Let's look at 6 crystals of space group P6_3/mmc. We use SIESTA with AM05 to calculate their effective hole mass and band gap, and the table sums them up. We take the crystal structures as relaxed beforehand with PBEsol, and compute everything here on top of them. The formula alone fixes the mean atomic mass, so that column needs no calculation. Keep in mind that calculations like these cannot show whether every one of these crystals can be made. Some exist only on paper.

```
crystal    hole mass (mₑ)  band gap (eV)  mean atomic mass (u)
K3Mo2ClO7            8.89          3.156                    35
K3Mo2BrO7            7.94          2.963                    39
Sr3ReH7              2.19          1.053                    41
K3Mo2IO7             5.71          2.669                    42
ScAuO2               0.63          1.866                    68
YAuO2                0.82          2.753                    79
```

The table shows a clear tendency. Crystals whose effective hole mass is larger mostly have a band gap that is larger too. One exception shows up with Sr3ReH7 and ScAuO2: Sr3ReH7 has the larger effective hole mass (2.19 mₑ against 0.63 mₑ), and still its band gap is smaller, 1.053 eV against 1.866 eV.